**Crystals of space group P6_3/mmc that contain oxygen: band gaps**

This page collects calculated band gaps for 8 crystals of space group P6_3/mmc that contain oxygen. The calculations used PBE as implemented in FLEUR. Unlike the other columns, the mean atomic mass needs no calculation and follows from the formula.

| crystal | band gap (eV) | mean atomic mass (u) |
|---|---|---|
| GaAuO2 | 0.0 | 74.7 |
| InCoO3 | 0.0 | 44.4 |
| TlAuO2 | 0.0 | 108.3 |
| GaAgO2 | 0.6 | 52.4 |
| CuScO2 | 2.4 | 35.1 |
| YCuO2 | 2.6 | 46.1 |
| RbScO2 | 3.5 | 40.6 |
| YAlO3 | 3.6 | 32.8 |

There is a general tendency for the mean atomic mass to be lower in crystals where the band gap is larger. GaAgO2 goes against this tendency. Its band gap is larger than that of InCoO3 (0.6 eV against 0.0 eV), yet its mean atomic mass is higher (52.4 u against 44.4 u).